The table below lists the volume per atom and Young's modulus of 17 crystals of space group Pmm2, as they were calculated with PET-OMAD-S in UPET.

\begin{tabular}{lrr}
\hline
crystal & volume per atom (Å³) & Young's modulus (GPa) \\
\hline
Mg2ZnCdHg2Te6 & 33.0 & 33.3 \\
HgPbTeS & 29.4 & 41.9 \\
Al2In2BiSbAs2 & 29.1 & 57.8 \\
AlGaIn2Sb4 & 31.6 & 59.1 \\
AlIn3Sb2P2 & 28.3 & 61.6 \\
Li4Hf2TaV & 17.8 & 63.2 \\
Cd7Pd & 19.3 & 65.9 \\
Ga4Sb3P & 26.1 & 75.0 \\
LiScTeS & 21.7 & 82.0 \\
Li3Ag3Sn2 & 17.3 & 85.7 \\
CuAg2Sn & 16.8 & 88.8 \\
Ga8SbAs6P & 23.0 & 93.9 \\
InBAsP & 18.6 & 104.4 \\
ZrTiMo2Si4 & 15.5 & 173.4 \\
W5MoN6 & 10.1 & 313.2 \\
ZrTiTa2N4 & 10.5 & 389.3 \\
Ta5WN6 & 10.5 & 494.5 \\
\hline
\end{tabular}

The Young's modulus ranged from 33.3 GPa for Mg2ZnCdHg2Te6 to 494.5 GPa for Ta5WN6. Crystals with a higher Young's modulus tended to have a smaller volume per atom. This did not hold for Ga8SbAs6P and Li4Hf2TaV. The Young's modulus of Ga8SbAs6P was higher (93.9 GPa against 63.2 GPa), while its volume per atom was larger (23.0 Å³ against 17.8 Å³). Crystals that contain nitrogen, of which there were 3, had a mean Young's modulus of 399.0 GPa, compared with 77.6 GPa for all others.